This table collects calculated Debye temperature, bulk modulus and shear modulus for 13 crystals that contain carbon. All values come from PBEsol calculations carried out in the unnamed code.

| crystal | elastic Debye temperature (K) | bulk modulus (GPa) | shear modulus (GPa) |
|---|---|---|---|
| Si6GeSn3C2 (P3) | 448.5 | 96 | 59.3 |
| Si7C (Pmm2) | 661.4 | 106 | 67.5 |
| Zr2RuC (P6_3/mmc) | 428.0 | 189 | 81.8 |
| Hf2GaC (P6_3/mmc) | 401.3 | 150 | 107.7 |
| ZrAl2W3C2 (P3m1) | 460.7 | 198 | 121.1 |
| MoSi2C3 (P3m1) | 767.0 | 225 | 125.3 |
| NbAlWC (P-6m2) | 509.2 | 206 | 130.5 |
| GeC (wurtzite) | 731.8 | 186 | 153.5 |
| HfTa3CN3 (Pm-3m) | 510.1 | 336 | 172.1 |
| V4C3 (Cmmm) | 841.3 | 261 | 173.8 |
| Zr3C2N (P-3m1) | 729.6 | 246 | 183.4 |
| HfTi2CN2 (P3m1) | 719.5 | 276 | 191.0 |
| TaVC2 (P4/mmm) | 707.7 | 329 | 227.7 |

As a rule, though not without exceptions, the crystals whose bulk modulus is higher also have the higher shear modulus. Compared with GeC, ZrAl2W3C2 has the higher bulk modulus (198 GPa against 186 GPa) and yet the lower shear modulus (121.1 GPa against 153.5 GPa). Of the crystals listed, HfTa3CN3 has the highest bulk modulus, at 336 GPa, and Si6GeSn3C2 the lowest, at 96 GPa. Splitting the table gives a mean bulk modulus of 142 GPa for the 3 crystals that contain silicon and of 238 GPa for all others. Although the bulk modulus of Zr2RuC (189 GPa) is close to that of GeC (186 GPa), the shear modulus is 81.8 GPa for the one and 153.5 GPa for the other.